Calculated maximum atomic spin moment and density of states near the Fermi level for point defects in crystals that contain manganese

This entry collects maximum atomic spin moment and density of states near the Fermi level of 13 point defects in crystals that contain manganese. We calculated everything with r2SCAN, using VASP. The structures used here were relaxed with PBE first.

```
crystal      crystal structure                                              defect  max. spin moment of an atom (μB)  DOS within 0.4 eV of the Fermi level (states/eV per atom)
HfMnBe24                  C2/m  Hf-on-Be antisite (site 6 of 10), cell of 26 atoms                              2.67                                                       0.18
MnPtSb            half-Heusler                   Sb interstitial, cell of 25 atoms                              4.20                                                       0.26
MnB2                    P6/mmm                    C interstitial, cell of 25 atoms                              2.36                                                       0.37
MnPd                 CsCl type                          Zn-doped, cell of 32 atoms                              4.19                                                       0.46
MnNiGe                P6_3/mmc                                              25% Au                              3.98                                                       0.49
Mn6Ga2CN                P4/mmm                                            16.7% Cu                              3.07                                                       0.52
NaMnP                   P4/nmm                                               25% S                              2.33                                                       0.52
MnFe2Co2Ni7               Pmmm                                            14.3% Cu                              3.62                                                       0.55
MnFe2Ni7Pd2                 Pm                                            14.3% Al                              3.81                                                       0.59
KMnP                    P4/nmm     25% Rb, −1.5% biaxial strain in the (001) plane                              2.24                                                       0.60
MnInNi2                Heusler                 Ni-on-Mn antisite, cell of 32 atoms                              3.94                                                       0.60
CaMnSi                  P4/nmm                          Ga-doped, cell of 24 atoms                              3.12                                                       0.69
MnFe3Ni4                I4/mmm                                            16.7% Cr                              3.57                                                       0.86
```

Sorting by maximum atomic spin moment leaves the density of states near the Fermi level column without any clear trend. MnFe2Co2Ni7 with 14.3% Cu and MnFe3Ni4 with 16.7% Cr have nearly the same maximum atomic spin moment (3.62 μB and 3.57 μB) but clearly different densities of states near the Fermi level: 0.55 states/eV per atom and 0.86 states/eV per atom. Of all crystals in the table, MnFe3Ni4 with 16.7% Cr has the highest density of states near the Fermi level (0.86 states/eV per atom) and the Hf-on-Be antisite in HfMnBe24 the lowest density of states near the Fermi level (0.18 states/eV per atom).